### Transverse speed of sound and minimum optical phonon frequency of crystals that contain tin: calculated values

We calculated the transverse speed of sound and minimum optical phonon frequency of 16 crystals that contain tin with GFN1-xTB, using tblite, and collected the results in the table below. Unlike the other columns, the mean atomic mass was derived from the formula rather than calculated.

| crystal | structure | mean atomic mass (u) | transverse speed of sound (km/s) | min. optical phonon at Γ (cm⁻¹) |
|---|---|---|---|---|
| Si6GeSn | R3m | 44.98 | 3.39 | 60.4 |
| Si5Sn2Pb | Cmm2 | 73.13 | 2.12 | 37.1 |
| GeSnC8 | R3m | 28.74 | 4.52 | 79.5 |
| Si7Sn | Pm | 39.41 | 3.71 | 42.5 |
| SiSn | Imm2 | 73.40 | 2.09 | 43.5 |
| Si3Ge2SnC2 | Cm | 46.53 | 3.50 | 73.7 |
| SiSn | P-6m2 | 73.40 | 2.26 | 42.8 |
| Si7SnC8 | F-43m | 25.71 | 5.84 | 151.3 |
| SiGe4Sn5 | Cm | 91.22 | 2.07 | 16.9 |
| Ge8Sn3C | Pm | 79.10 | 1.88 | 30.6 |
| SiGe4Sn | C2 | 72.89 | 2.44 | 42.6 |
| Si2Ge3Sn | Imm2 | 65.46 | 2.75 | 51.7 |
| Si5Sn | Cmc2_1 | 43.19 | 3.18 | 34.1 |
| Si3Ge5Sn2 | R3m | 68.48 | 2.57 | 27.7 |
| Ge7Sn3 | Imm2 | 86.45 | 2.32 | 36.4 |
| Si5Ge6Sn | Pm | 57.91 | 2.96 | 37.3 |

The transverse speed of sound tended to fall as the mean atomic mass rose. The comparison of Ge7Sn3 with SiSn (Imm2) ran counter to this: a mean atomic mass of 86.45 u against 73.40 u came with a transverse speed of sound of 2.32 km/s against 2.09 km/s, so the transverse speed of sound of Ge7Sn3 was higher. The mean transverse speed of sound was 3.93 km/s among the 4 crystals that contain carbon and 2.65 km/s among the others. The extremes of the transverse speed of sound were 5.84 km/s for Si7SnC8 and 1.88 km/s for Ge8Sn3C.